Calculated band gap and mean nearest-neighbour distance for crystals of 5 elements

The table lists band gap and mean nearest-neighbour distance for 10 crystals of 5 elements. All values were calculated with PBE in the unnamed code.

| crystal | structure | band gap (eV) | mean nearest-neighbour distance (Å) |
|---|---|---|---|
| AlGa2InSb3As | Cm | 0.000 | 2.6267 |
| BaSr2MgSn2O8 | P-3m1 | 2.221 | 2.0867 |
| MgZn3Sn2Se3S3 | P31m | 0.698 | 2.5056 |
| In4Co5NiAgPd | Pmm2 | 0.000 | 2.5665 |
| Ba3Sr3GaBiO2 | P-4m2 | 0.000 | 2.8416 |
| Ba4Zn3CdSe4O4 | Pm | 0.605 | 2.3146 |
| Al4Si2GeSnO14 | Cm | 3.006 | 1.7335 |
| KLiNbSbO6 | R3 | 2.421 | 2.0637 |
| GaAuGeTe3Se | P1 | 0.283 | 2.5788 |
| LiGaInCuO4 | P3m1 | 0.176 | 1.8901 |

Consider the 3 crystals that contain tin. Their band gap averages 1.975 eV. The remaining crystals average 0.498 eV. The band gap and the mean nearest-neighbour distance mostly move in opposite directions. Where the band gap is larger, the mean nearest-neighbour distance is usually smaller. The tendency does not hold for every pair. For MgZn3Sn2Se3S3, the band gap is larger than for LiGaInCuO4 (0.698 eV and 0.176 eV), but the mean nearest-neighbour distance is larger (2.5056 Å and 1.8901 Å).